### Calculation of density, mean nearest-neighbour distance and band gap for crystals of space group P-4m2 that contain selenium

The table lists the density, mean nearest-neighbour distance and band gap of 11 crystals of space group P-4m2 that contain selenium, as calculated at the r2SCAN+rVV10 level with VASP 6.6.1. The column for the mean atomic mass is given by the formula and does not depend on the calculations.

```
crystal   density (g/cm³)  mean nearest-neighbour distance (Å)  mean atomic mass (u)  band gap (eV)
FeCoSe2              6.35                                 2.28                 68.18          0.000
Zn2SeS               4.80                                 2.37                 60.45          2.162
Mg2SeS               2.75                                 2.48                 39.91          3.436
ZnFeSe2              5.22                                 2.49                 69.79          0.000
Zn2TeSe              5.55                                 2.51                 84.33          1.463
Cd2SeS               5.19                                 2.57                 83.96          1.188
MgCdSe2              4.50                                 2.58                 73.66          2.022
Hg2SeS               7.74                                 2.59                128.05          0.000
Mg2TeSe              3.59                                 2.64                 63.80          2.484
Zr3HfSe8             6.31                                 2.67                 90.33          0.677
HgPbSe2              6.89                                 2.75                141.43          0.327
```

Crystals with a larger mean nearest-neighbour distance tend to have a higher mean atomic mass as well. Mg2TeSe goes against this: its mean nearest-neighbour distance is larger than that of Zn2TeSe (2.64 Å against 2.51 Å), yet its mean atomic mass is lower (63.80 u against 84.33 u). A further exception is observed for Mg2SeS and FeCoSe2: the mean nearest-neighbour distance of Mg2SeS is larger (2.48 Å against 2.28 Å), but its mean atomic mass is lower than that of FeCoSe2 (39.91 u against 68.18 u). The mean nearest-neighbour distance of MgCdSe2, 2.58 Å, is close to that of Hg2SeS, 2.59 Å. The mean atomic mass, however, is 73.66 u for MgCdSe2 and 128.05 u for Hg2SeS. The largest mean nearest-neighbour distance in the table is found for HgPbSe2 (2.75 Å), and the smallest for FeCoSe2 (2.28 Å). Descending one group in the series Zn2SeS 2.37 Å, Cd2SeS 2.57 Å, Hg2SeS 2.59 Å, with all other elements unchanged, leads to a higher mean nearest-neighbour distance at each step.